This table gives calculated values, not measured ones: the density and band gap of 8 crystals that contain scandium, obtained with PBEsol in the unnamed plane-wave code.

| crystal | structure | density (g/cm³) | band gap (eV) |
|---|---|---|---|
| Sc3AgAs2Se2 | P-4m2 | 4.23 | 1.01 |
| ScHO2 | Pa-3 | 3.72 | 4.05 |
| ScPd7As2 | I4/mmm | 9.79 | 0.00 |
| ScTa5 | P-62m | 14.13 | 0.00 |
| ScGaAs2O8 | P-4 | 2.93 | 4.07 |
| YScAl2O6 | I-42m | 4.89 | 3.02 |
| Sc4InBN6 | P3m1 | 4.10 | 0.99 |
| Sc4GaN5 | I4/m | 4.89 | 0.51 |

The table shows a tendency for the band gap to decrease as the density increases. The tendency does not hold between YScAl2O6 and Sc4InBN6: the density is 4.89 g/cm³ for YScAl2O6 and 4.10 g/cm³ for Sc4InBN6, but the band gap is 3.02 eV for YScAl2O6 and 0.99 eV for Sc4InBN6, so YScAl2O6 has the larger band gap. Averaged over the 3 crystals that contain oxygen, the density is 3.85 g/cm³, compared with 7.43 g/cm³ for the rest.